## Effective electron mass and band gap of crystals of space group Imm2

The table lists the effective electron mass and band gap of 13 crystals of space group Imm2, calculated with PBE in CP2K. The crystal structures were relaxed with r2SCAN before these calculations. The mean atomic mass was obtained from the formula and is not an output of the runs. Not all of these crystals are necessarily possible to make, and calculations of this kind cannot decide this. Some exist only on paper.

```
crystal    electron mass (mₑ)  mean atomic mass (u)  band gap (eV)
MgZn2Te3                  0.1                  89.6          1.504
Al2GaSb3                  0.2                  81.5          0.780
SiGeSn2O8                 0.2                  38.8          1.753
MgSc2PbO6                 0.4                  41.7          0.677
MgSc2SnO6                 0.4                  32.9          1.645
Hf2SiGeO8                 0.4                  48.8          2.537
SrSn6N8                   0.5                  60.8          1.635
Zr2SiGeO8                 0.5                  34.3          2.402
NaLaHf2O6                 0.8                  61.5          4.065
MgSc2HfO6                 0.9                  38.9          3.023
NaLaZr2O6                 0.9                  44.0          3.676
BaSi6N8                   1.1                  27.9          3.320
SrSi6N8                   1.6                  24.5          3.273
```

There is a tendency for the effective electron mass to be larger when the band gap is larger. NaLaHf2O6 and SrSi6N8 go against this tendency. NaLaHf2O6 has the larger band gap (4.065 eV against 3.273 eV), yet its effective electron mass is smaller: 0.8 mₑ against 1.6 mₑ. The mean effective electron mass is 1.1 mₑ among the 3 crystals that contain nitrogen and 0.5 mₑ among the rest.